**Films with (010) faces that contain arsenic: band gap and ionisation energy**

The following table holds calculated band gap and ionisation energy for 7 films with (010) faces that contain arsenic. We run all calculations with HSE06 in VASP. A relaxation with PBE provides the crystal structures for these calculations.

| crystal | crystal structure | film | band gap (eV) | ionisation energy (eV) |
|---|---|---|---|---|
| Al2Ga2InAs5(010) | Cm | 8.2 Å | 1.8 | 5.565 |
| Al2GaSbAs2(010) | Cm | 8.4 Å | 1.7 | 5.524 |
| AlIn4As5(010) | Cm | 8.6 Å | 1.6 | 5.426 |
| In3AsP2(010) | Imm2 | 19.2 Å | 1.3 | 5.399 |
| AlGa2Sb2As(010) | Imm2 | 6.4 Å | 0.6 | 5.123 |
| GaIn2SbAs2(010) | Imm2 | 13.1 Å | 1.1 | 4.941 |
| GaIn2Sb2As(010) | Imm2 | 13.5 Å | 0.5 | 4.843 |

Crystals with a larger band gap mostly have a higher ionisation energy as well. One departure is seen for GaIn2SbAs2(010), whose band gap of 1.1 eV is larger than the 0.6 eV of AlGa2Sb2As(010), while its ionisation energy of 4.941 eV is lower than the 5.123 eV of AlGa2Sb2As(010).